Calculations with PBE+U in VASP 6.6.1 give the maximum atomic spin moment, volume per atom and formation energy of the 11 crystals of four elements shown in the table. The mean atomic mass follows from the formula alone and is not computed.

\begin{tabular}{lrrrrr}
\hline
crystal & structure & max. spin moment of an atom (μB) & mean atomic mass (u) & volume per atom (Å³) & formation energy (eV/atom) \\
\hline
La2GdV2C6 & I4/mmm & 6.8 & 55.4 & 14.72 & 0.087 \\
CdNiCuF6 & P-31c & 1.8 & 38.7 & 13.07 & -2.189 \\
NaV2CrO6 & Cmm2 & 3.1 & 27.3 & 13.58 & -2.249 \\
Na2VO2F & P-3m1 & 1.9 & 24.7 & 11.47 & -2.534 \\
Cs2Ti6V2O17 & C2/m & 1.1 & 34.3 & 14.37 & -3.125 \\
Cr2Fe3NiO8 & C2/m & 4.3 & 32.7 & 10.95 & -1.876 \\
SrV2Ge2O8 & P-3c1 & 1.9 & 35.6 & 16.42 & -2.444 \\
Na3LiMn2O6 & P-31m & 3.2 & 23.5 & 10.37 & -1.958 \\
CaMn4Zn3O12 & Im-3 & 3.2 & 32.4 & 10.08 & -1.919 \\
Rb2MgCoF6 & P4/mmm & 2.8 & 36.8 & 14.27 & -3.076 \\
YMg2VO6 & Cmcm & 0.0 & 28.4 & 13.63 & -3.006 \\
\hline
\end{tabular}

The largest maximum atomic spin moment in the table belongs to La2GdV2C6, with 6.8 μB. The smallest belongs to YMg2VO6, with 0.0 μB. Crystals with a higher formation energy tend to have a larger maximum atomic spin moment as well. Compare CdNiCuF6 and Rb2MgCoF6: the formation energy is -2.189 eV/atom for CdNiCuF6 and -3.076 eV/atom for Rb2MgCoF6, so CdNiCuF6 has the higher formation energy. Its maximum atomic spin moment, however, is smaller: 1.8 μB against 2.8 μB.